### Calculated transverse speed of sound and bulk modulus for crystals of space group Pm

We use the unnamed code to calculate, with r2SCAN, the transverse speed of sound and bulk modulus of 13 crystals of space group Pm. The table collects the results. The formula gives the mean atomic mass directly, independent of the calculations.

```
crystal        transverse speed of sound (km/s)  bulk modulus (GPa)  mean atomic mass (u)
GdY3Sc4O12                                4.077              178.07                    40
Sc3AlN4                                   4.456              168.04                    27
Mg4ZnCdO6                                 4.327              164.73                    31
AlIn3N4                                   3.307              154.19                    53
Si7Ge                                     4.939               93.81                    34
Al3GaP4                                   4.307               89.71                    34
Si7Sn                                     4.436               86.32                    39
Si7Pb                                     3.718               81.57                    50
AlGaIn2P4                                 3.216               77.74                    56
Y2Au2SO3                                  1.585               72.66                    81
GaIn3P4                                   2.871               71.65                    67
Al3In3SbAs2P3                             2.901               67.44                    66
BaNa4SrCd2Sb4                             1.811               30.74                    86
```

On the whole, the crystals with the higher bulk modulus have the lower mean atomic mass. Compare AlIn3N4 and Si7Sn. The bulk modulus of AlIn3N4 is higher, 154.19 GPa against 86.32 GPa, but its mean atomic mass is higher: 53 u against 39 u. Each step down the group lowers the bulk modulus: Si7Ge 93.81 GPa, Si7Sn 86.32 GPa, Si7Pb 81.57 GPa. The 3 crystals that contain oxygen have a mean bulk modulus of 138.49 GPa, while the others average 92.12 GPa.